## Films with (100) faces that contain gallium: work function and density of states near the Fermi level

The table lists the work function and density of states near the Fermi level of 10 films with (100) faces that contain gallium, all calculated with PBE in SIESTA. Before these calculations, all structures had been relaxed with PBEsol.

| crystal | crystal structure | film | work function (eV) | DOS within 0.2 eV of the Fermi level (states/eV per atom) |
|---|---|---|---|---|
| Ta2AlGa4Sn(100) | – | 8 Å, Sn at the surface | 4.108 | 0.36 |
| Ga2Pd4BiSb(100) | – | 7 Å, Bi at the surface | 4.130 | 0.41 |
| GaPd2Sb(100) | – | 7 Å, Sb at the surface | 4.399 | 0.44 |
| TaAlGa2(100) | I-4m2 | 5.7 Å | 4.264 | 0.71 |
| NbGa3(100) | I4/mmm | 5.7 Å | 4.191 | 0.72 |
| MnGaNi2(100) | I4/mmm | 7.5 Å | 4.226 | 0.74 |
| GaCoAgSb(100) | Pmn2_1 | 7.8 Å | 4.068 | 0.81 |
| V2Ga5(100) | P4/mbm | 8.9 Å | 4.042 | 0.82 |
| TiGa3(100) | I4/mmm | 5.6 Å | 4.086 | 0.82 |
| Zr3Ga2(100) | P4/mbm | 3.6 Å | 3.382 | 1.52 |

Where the work function was larger, the density of states near the Fermi level was usually lower. TaAlGa2(100) and Ta2AlGa4Sn(100) went against this. With a work function of 4.264 eV, TaAlGa2(100) exceeded Ta2AlGa4Sn(100), at 4.108 eV, yet the density of states near the Fermi level of TaAlGa2(100) was 0.71 states/eV per atom and thus higher than the 0.36 states/eV per atom of Ta2AlGa4Sn(100).

A further exception was found for MnGaNi2(100) and Ga2Pd4BiSb(100): MnGaNi2(100) had the larger work function (4.226 eV against 4.130 eV), yet its density of states near the Fermi level was higher than that of Ga2Pd4BiSb(100) (0.74 states/eV per atom against 0.41 states/eV per atom). The highest density of states near the Fermi level in the table, 1.52 states/eV per atom, was found for Zr3Ga2(100). The lowest, 0.36 states/eV per atom, was found for Ta2AlGa4Sn(100).